# Calculated volume per atom, formation energy and density of crystals that contain cadmium

For 7 crystals that contain cadmium, the volume per atom, formation energy and density listed here come from calculations with PBE+rVV10L, carried out in VASP. One column stands apart: the mean atomic mass is read off the formula, not obtained from the calculations.

```
crystal,volume per atom (Å³),formation energy (eV/atom),density (g/cm³),mean atomic mass (u)
Sr5AlCd4 (P4/mmm),32.298,-0.2806,4.7,91
Cd3P2 (Pn-3m),24.066,0.1566,5.5,80
CdPbI4 (R-3m),39.809,-0.8410,5.8,138
CaLi4CdGe2 (R-3m),17.765,-0.3301,3.8,41
CaLi4CdSn2 (R-3m),20.274,-0.3993,4.3,52
Cd2TeSe (P3m1),32.310,-0.4599,5.5,108
CaLi4CdSi2 (R-3m),17.006,-0.2111,2.9,30
```

The volume per atom spans a range from 17.006 Å³ for CaLi4CdSi2 up to 39.809 Å³ for CdPbI4. In this table, the order of the crystals by mean atomic mass is identical to their order by volume per atom. Replacing a single element with the next one down its group of the periodic table raises the volume per atom at every step: CaLi4CdSi2 17.006 Å³, CaLi4CdGe2 17.765 Å³, CaLi4CdSn2 20.274 Å³. Among the 3 entries that contain calcium, the mean volume per atom is 18.348 Å³, while for the others it is 32.121 Å³.